## Results for crystals of space group Im-3m: volume per atom, formation energy, density and density of states near the Fermi level

For 6 crystals of space group Im-3m, the volume per atom, formation energy, density and density of states near the Fermi level were calculated with GPAW at the r2SCAN level. The results are given in the table.

| crystal | volume per atom (Å³) | formation energy (eV/atom) | density (g/cm³) | DOS within 0.2 eV of the Fermi level (states/eV per atom) |
|---|---|---|---|---|
| Ga4FeIr3 | 13.41 | -0.320 | 14.107 | 0.181 |
| Ga4CoIr3 | 13.53 | -0.394 | 14.027 | 0.272 |
| Ga4NiIr3 | 13.56 | -0.403 | 13.995 | 0.523 |
| MnGa4Ir3 | 13.95 | -0.331 | 13.552 | 0.566 |
| Ag4Pt | 22.20 | 0.397 | 9.374 | 0.238 |
| Hg4Pt | 25.04 | -0.160 | 13.227 | 0.190 |

The largest volume per atom in the table is found for Hg4Pt (25.04 Å³), and the smallest for Ga4FeIr3 (13.41 Å³). Crystals with a larger volume per atom tend to have a lower density. A departure from this tendency is seen for Hg4Pt and Ag4Pt. Although the volume per atom of Hg4Pt (25.04 Å³) is larger than that of Ag4Pt (22.20 Å³), its density is higher, at 13.227 g/cm³ against 9.374 g/cm³. That Hg4Pt is denser than Ag4Pt while occupying more volume per atom is accounted for by the mean atomic mass alone. It is 199.5 u for Hg4Pt and 125.3 u for Ag4Pt, and density is this mass divided by the volume per atom.